**Volume per atom and formation energy of crystals of space group Cmcm**

Here we have 10 crystals of space group Cmcm, and for each one the volume per atom and formation energy were calculated with LDA, using Quantum ESPRESSO 7.5.

```
crystal  volume per atom (Å³)  formation energy (eV/atom)
MgSn2O5                12.738                       −2.22
MoSiGe                 13.784                       −0.39
WSiGe                  13.863                       −0.21
TiSi                   14.158                       −0.86
TiAl2                  15.379                       −0.37
HfSi                   16.295                       −0.90
TiTa2                  16.690                        0.06
ZrSi                   16.910                       −1.03
LaSi6                  17.945                       −0.20
YGa                    22.352                       −0.71
```

In this table the formation energy and the volume per atom don't show any clear relation to each other. If you run down the column, TiTa2 has the highest formation energy at 0.06 eV/atom, and MgSn2O5 has the lowest at −2.22 eV/atom.